Films with (001) faces, minimum direct gap and ionisation energy

For each of 12 films with (001) faces, the minimum direct gap and ionisation energy were calculated with r2SCAN, using VASP, and are entered in the table.

| crystal | crystal structure | film | minimum direct gap (eV) | ionisation energy (eV) |
|---|---|---|---|---|
| BeO(001) | P4_2/mnm | 8.1 Å | 6.170 | 7.313 |
| CaCl2(001) | Pnnm | 10.3 Å | 5.790 | 7.075 |
| BaCl2(001) | Pnma | 14.0 Å | 5.816 | 6.967 |
| Al4GeO8(001) | C2/m | 22.7 Å | 2.824 | 6.872 |
| AuO(001) | C2/c | 5.1 Å | 0.331 | 6.319 |
| CsI3(001) | Pnma | 10.1 Å | 2.179 | 6.168 |
| AgCl(001) | rock salt | 22.2 Å | 2.688 | 5.659 |
| CdO(001) | rock salt | 14.1 Å | 1.486 | 5.005 |
| YbTe(001) | rock salt | 12.5 Å | 1.996 | 4.910 |
| ScTaO4(001) | P2_1 | 15.4 Å | 3.686 | 4.615 |
| PbSe(001) | rock salt | 15.4 Å | 1.032 | 4.592 |
| Si(001) | Ia-3 | 6.7 Å, H-capped | 1.434 | 4.537 |

Where the ionisation energy is higher, the minimum direct gap tends to be larger as well. Against the trend, AuO(001) has a minimum direct gap of 0.331 eV, smaller than the 3.686 eV of ScTaO4(001), even though its ionisation energy of 6.319 eV is higher than the 4.615 eV of ScTaO4(001). Although BaCl2(001) and Al4GeO8(001) are close in ionisation energy, at 6.967 eV and 6.872 eV, their minimum direct gaps of 5.816 eV and 2.824 eV are well apart. The 3 crystals that contain chlorine have a mean ionisation energy of 6.567 eV, the others one of 5.592 eV. The highest ionisation energy in the table is that of BeO(001) (7.313 eV), the lowest that of Si(001) (4.537 eV).